## Crystals that contain tellurium: effective hole mass, mean nearest-neighbour distance and minimum direct gap

Here we compare 7 crystals that contain tellurium by their effective hole mass, mean nearest-neighbour distance and minimum direct gap. Every value comes from a PBEsol calculation in GPAW.

<table>
<tr><th>crystal</th><th>structure</th><th>hole mass (mₑ)</th><th>mean nearest-neighbour distance (Å)</th><th>minimum direct gap (eV)</th></tr>
<tr><td>Zn3HgTe2Se2</td><td>Pmm2</td><td>0.095</td><td>2.5342</td><td>0.31</td></tr>
<tr><td>NaAsTeSe</td><td>P3m1</td><td>0.180</td><td>2.6482</td><td>0.66</td></tr>
<tr><td>Ca5TeSe4</td><td>I4/m</td><td>0.371</td><td>2.9158</td><td>2.28</td></tr>
<tr><td>Ba5TeSe4</td><td>I4/m</td><td>0.423</td><td>3.2624</td><td>1.78</td></tr>
<tr><td>Mg3Te2Se</td><td>I-4m2</td><td>0.430</td><td>2.6888</td><td>2.11</td></tr>
<tr><td>FeTeS</td><td>Pmn2_1</td><td>0.638</td><td>2.3319</td><td>0.49</td></tr>
<tr><td>NaIn3P2Te2</td><td>P-4m2</td><td>0.796</td><td>2.6723</td><td>0.44</td></tr>
</table>

Where the mean nearest-neighbour distance is larger, the minimum direct gap tends to be larger too. With a mean nearest-neighbour distance of 2.5342 Å, Zn3HgTe2Se2 outranks FeTeS at 2.3319 Å. Its minimum direct gap, however, comes out smaller: 0.31 eV for Zn3HgTe2Se2 against 0.49 eV for FeTeS. The largest mean nearest-neighbour distance belongs to Ba5TeSe4 (3.2624 Å) and the smallest to FeTeS (2.3319 Å).